The change in volume per atom, maximum gap near the Fermi level and distance to the site's neighbours tabulated here were calculated for 11 point defects in crystals that contain silver. The calculations used GFN1-xTB and were run in tblite 0.8.0.

| crystal | crystal structure | defect | change in volume (%) | max. gap near the Fermi level (eV) | mean distance to neighbours (Å) |
|---|---|---|---|---|---|
| Cu5AgI6 | Pm | 16.7% Te | -3.00 | 2.508 | 2.59 |
| Ag4Br3Cl | Pm-3m | Li-doped, cell of 32 atoms | -1.38 | 1.617 | 2.76 |
| AgBr | wurtzite | Cl-doped, cell of 48 atoms | -0.53 | 2.613 | 2.64 |
| AgCl | R-3m | 6.25% S, −3% biaxial strain in the (111) plane | -0.48 | 1.495 | 2.60 |
| MgAg6Cl8 | Fm-3m | Se-doped, cell of 30 atoms | -0.29 | 1.395 | 2.69 |
| ZnAg2I4 | Pmn2_1 | Hg-doped, cell of 28 atoms | 0.10 | 3.023 | 2.81 |
| Ag3Br2Cl | P-3m1 | Zn-doped, cell of 24 atoms | 0.43 | 1.175 | 2.90 |
| CuAg3Cl4 | P-43m | Zn-doped, cell of 32 atoms | 0.47 | 1.852 | 2.30 |
| Ag2BrCl | R-3m | 12.5% Zn, −1.5% biaxial strain in the (0001) plane | 0.47 | 1.163 | 2.89 |
| AgI | zinc blende | Na-doped, cell of 32 atoms | 0.66 | 2.737 | 2.95 |
| CuAgHgI4 | P222 | Sb-doped, cell of 28 atoms | 1.43 | 2.171 | 2.92 |

Of the crystals listed, Hg-doped ZnAg2I4 has the largest maximum gap near the Fermi level, at 3.023 eV, and Ag2BrCl with 12.5% Zn the smallest maximum gap near the Fermi level, at 1.163 eV. There is no evident trend linking the maximum gap near the Fermi level to the change in volume per atom across these entries. The 6 crystals that contain chlorine have a mean maximum gap near the Fermi level of 1.450 eV, against 2.610 eV for the rest.